A table of maximum gap near the Fermi level and distance to the site's neighbours for point defects in crystals that contain tin

For 8 point defects in crystals that contain tin we calculated the maximum gap near the Fermi level and distance to the site's neighbours with LDA, using the unnamed plane-wave code, and the results are collected in the table below.

```
crystal     crystal structure                      defect  max. gap near the Fermi level (eV)  mean distance to neighbours (Å)
BaSrTiSnO6              F-43m  Na-doped, cell of 40 atoms                                 3.3                           2.8079
Cd2SnO4                  Pbam  Ge-doped, cell of 28 atoms                                 0.6                           1.9351
TiTl4SnF12              P-3m1  Pb-doped, cell of 36 atoms                                 2.6                           2.8897
Sr2HfSnO6                C2/m                     16.7% F                                 2.2                           2.2785
Si3SnC4                 P-43m  Bi-doped, cell of 64 atoms                                 1.8                           2.1420
SnO                         –             12.5% As, sheet                                 1.0                           2.7158
Si7SnC8                 F-43m                    3.12% As                                 1.1                           2.2400
GeSnSb4Te8                  –               25% Pb, sheet                                 0.4                           3.1531
```

Within this table, the maximum gap near the Fermi level and the distance to the site's neighbours show no clear relation to each other. Across the table, the distance to the site's neighbours ranges from 1.9351 Å for Ge-doped Cd2SnO4 to 3.1531 Å for GeSnSb4Te8 with 25% Pb.